Computed values of defect formation energy and maximum gap near the Fermi level, point defects in crystals that contain scandium

Listed below are the defect formation energy and maximum gap near the Fermi level of 12 point defects in crystals that contain scandium, as calculated with PBEsol in GPAW.

```
crystal     crystal structure                                                                    defect  defect formation energy (eV)  max. gap near the Fermi level (eV)
ScInN2                   R-3m                                              Sc vacancy, cell of 27 atoms                           9.0                               2.262
Sc2AlInN4                P3m1                                              Al vacancy, cell of 31 atoms                           8.2                               1.198
ScAlMgO4                  R3m                       O vacancy (next to 1 Mg and 3 Sc), cell of 27 atoms                           6.5                               2.420
YSc2InN4                 Pmm2  Ne interstitial, +2% biaxial strain in the (001) plane, cell of 33 atoms                           5.1                               0.861
ScAl4InN6                P3m1                                 N vacancy (site 5 of 6), cell of 35 atoms                           4.2                               1.229
Y2Sc2InN5                C2/m                        N vacancy (next to 2 Sc and 4 Y), cell of 29 atoms                           3.8                               0.769
BaScIO2                  Cmcm                                               I vacancy, cell of 29 atoms                           3.4                               2.537
ScAlIn2N4                Cmmm                                          N interstitial, cell of 33 atoms                           2.9                               0.454
YScInN3                  P3m1                                          N interstitial, cell of 25 atoms                           2.6                               0.226
ScAl2GaSe6                 R3                         Ga-on-Al antisite (site 1 of 2), cell of 40 atoms                           0.9                               0.591
ScInSb2Te6                  –                  In-on-Sb antisite (site 1 of 2), sheet, cell of 20 atoms                          -0.2                               0.248
LaLuSc2Se6               P3m1                         La-on-Sc antisite (site 1 of 2), cell of 30 atoms                          -0.9                               0.782
```

On the whole, a larger maximum gap near the Fermi level tends to come with a higher defect formation energy. This does not hold for the I vacancy in BaScIO2 and the Al vacancy in Sc2AlInN4. The maximum gap near the Fermi level of the I vacancy in BaScIO2 is larger (2.537 eV against 1.198 eV), but its defect formation energy of 3.4 eV is lower than the 8.2 eV of the Al vacancy in Sc2AlInN4. Compare the N vacancy in Y2Sc2InN5 and the La-on-Sc antisite in LaLuSc2Se6: with a maximum gap near the Fermi level of 0.769 eV and 0.782 eV, they are very close, yet the defect formation energy is 3.8 eV for one and -0.9 eV for the other. We treat neutral defects only, with energies for atoms exchanged with the pure elements.